# Point defects in crystals that contain gallium compared by distance to the site's neighbours and change in volume per atom

The table below lists the distance to the site's neighbours and change in volume per atom of 10 point defects in crystals that contain gallium, all calculated with PET-OMat-S+D3(BJ) in UPET.

| crystal | crystal structure | defect | mean distance to neighbours (Å) | change in volume (%) |
|---|---|---|---|---|
| AlGa5Sb6 | C222 | 16.7% Si | 2.42 | −4.796 |
| Ga2In2TeSe3 | P3m1 | Bi-doped, cell of 32 atoms | 2.94 | −0.634 |
| Ga4Te2SeS | P3m1 | 4.17% Si | 2.53 | −0.418 |
| Ga2AsP | P3m1 | 11.1% S | 2.48 | 0.530 |
| GaAs | zinc blende | Se-doped, cell of 32 atoms | 2.57 | 0.720 |
| ScAlGa2N4 | P-42m | 6.25% C | 2.01 | 0.782 |
| Ga3As2P | P3m1 | Ge-doped, cell of 36 atoms | 2.42 | 0.867 |
| Al6GaP7 | Cm | Hg-doped, cell of 42 atoms | 2.52 | 1.065 |
| GaN | wurtzite | Na-doped, cell of 36 atoms | 2.21 | 1.944 |
| GaInS2 | P6_3mc | 12.5% Pb | 2.74 | 2.315 |

Knowing the change in volume per atom of a crystal here tells us little about its distance to the site's neighbours. If we separate the 3 crystals that contain aluminium from the rest, the mean distance to the site's neighbours comes to 2.32 Å for that group and 2.56 Å for the others. The distance to the site's neighbours ranges from 2.01 Å for ScAlGa2N4 with 6.25% C up to 2.94 Å for Bi-doped Ga2In2TeSe3.